# Density of states near the Fermi level and Fermi velocity across crystals with the Heusler structure

All values in the following table come from WC calculations in SIESTA 5.4.2 and give the density of states near the Fermi level and Fermi velocity of 7 crystals with the Heusler structure. Structure relaxation was done separately with PBE before the calculations shown here.

```
crystal  DOS within 0.2 eV of the Fermi level (states/eV per atom)  mean Fermi velocity (×10⁵ m/s)
CoAg2Ru                                                        1.2                             2.7
Li2LuMg                                                        1.1                             3.1
VCo2Pb                                                         1.0                             1.4
VCo2Si                                                         1.0                             1.9
MnNi2Sn                                                        0.6                             4.6
NaSrIn2                                                        0.5                             8.0
ScInCu2                                                        0.4                             6.1
```

Of all the crystals in the table, NaSrIn2 has the highest Fermi velocity at 8.0 ×10⁵ m/s, while VCo2Pb has the lowest at 1.4 ×10⁵ m/s. There is a general tendency for the Fermi velocity to be lower in crystals whose density of states near the Fermi level is higher, with some exceptions. The tendency does not hold for CoAg2Ru and VCo2Pb. Although the density of states near the Fermi level of CoAg2Ru is higher (1.2 states/eV per atom against 1.0 states/eV per atom), its Fermi velocity is higher than that of VCo2Pb (2.7 ×10⁵ m/s against 1.4 ×10⁵ m/s). Taken as a group, the 3 crystals that contain cobalt have a mean Fermi velocity of 2.0 ×10⁵ m/s, the others one of 5.5 ×10⁵ m/s.